Distance to the site's neighbours, change in volume per atom and maximum atomic spin moment of point defects in crystals that contain oxygen

What follows is a table of 8 point defects in crystals that contain oxygen. The distance to the site's neighbours, change in volume per atom and maximum atomic spin moment given for each were calculated in GPAW 26.7.0 with PBEsol.

```
crystal    crystal structure                      defect  mean distance to neighbours (Å)  change in volume (%)  max. spin moment of an atom (μB)
Ta2O5                   Pbam  Mo-doped, cell of 28 atoms                            1.889                -1.185                             0.639
Sc2Ti2O7                C2/m                      25% Mg                            2.139                -0.294                             0.091
GeO2                  P3_221                    11.1% Al                            1.765                 1.042                             0.141
HfTiO4              P2_12_12                     6.25% F                            2.177                 1.272                             0.224
SiGeN2O                   Cm                    16.7% Al                            1.825                 2.571                             0.083
TiSiO4                 F-43m                      25% Ta                            1.847                 2.635                             0.233
BaFe2PbO6             P4/mmm                     16.7% F                            2.192                 3.114                             2.853
HfO2                  P2_1/c  La-doped, cell of 24 atoms                            2.369                 4.975                             0.095
```

Of all the crystals in the table, BaFe2PbO6 with 16.7% F has the largest maximum atomic spin moment, 2.853 μB, and SiGeN2O with 16.7% Al the smallest, 0.083 μB. If one sorts the table by maximum atomic spin moment, the distance to the site's neighbours shows no clear pattern along the list.